# Crystals that contain silicon and their mean nearest-neighbour distance and effective hole mass

Below you will find 7 crystals that contain silicon. Their mean nearest-neighbour distance and effective hole mass were computed with PBE in GPAW 26.7.0.

| crystal | mean nearest-neighbour distance (Å) | hole mass (mₑ) |
|---|---|---|
| Zn2SiGeAs4 (I-4) | 2.43 | 0.08 |
| Si2Ge (C2/m) | 2.39 | 0.19 |
| SiSn3S8 (C2) | 2.30 | 1.05 |
| HfTiSi8C10 (Cm) | 1.91 | 0.81 |
| Si2GeSnO8 (Cmm2) | 1.83 | 1.46 |
| SiGeO4 (P2_1/c) | 1.80 | 1.34 |
| LuScSi2O7 (C2) | 1.74 | 2.98 |

Crystals with a larger mean nearest-neighbour distance tend to have a smaller effective hole mass, though not in every case. Compare SiSn3S8 with HfTiSi8C10: SiSn3S8 has a larger mean nearest-neighbour distance (2.30 Å versus 1.91 Å), and still its effective hole mass of 1.05 mₑ is larger than the 0.81 mₑ of HfTiSi8C10.